I ran PET-OMAD-S calculations in UPET for 10 films with (10-10) faces. The table gives their surface energy and mean nearest-neighbour distance.

```
crystal         crystal structure    film  surface energy (J/m²)  mean nearest-neighbour distance (Å)
CaCdPb(10-10)               P-62m  13.3 Å                    0.7                                3.057
CdTe(10-10)              wurtzite  12.1 Å                    0.2                                2.768
ZnPtSn2(10-10)              P-3m1   3.8 Å                    0.8                                2.615
TiPdGe(10-10)               P-62m   3.8 Å                    1.9                                2.536
InP(10-10)               wurtzite   7.2 Å                    0.6                                2.493
ZnS(10-10)                 P6_3mc  10.0 Å                    0.6                                2.253
YSc2N3(10-10)               P-3m1  11.3 Å                    3.0                                2.128
Nb2CN(10-10)                 R-3m   3.6 Å                    2.5                                2.053
TiN(10-10)              NiAs type   7.6 Å                    2.4                                2.041
AlGa2N3(10-10)              P-3m1   7.7 Å                    3.1                                1.933
```

Crystals with a higher surface energy mostly have a smaller mean nearest-neighbour distance. It is a tendency, not a strict rule. ZnPtSn2(10-10) is one case that doesn't fit. Its surface energy of 0.8 J/m² is higher than the 0.6 J/m² of ZnS(10-10). Its mean nearest-neighbour distance of 2.615 Å is larger than the 2.253 Å of ZnS(10-10).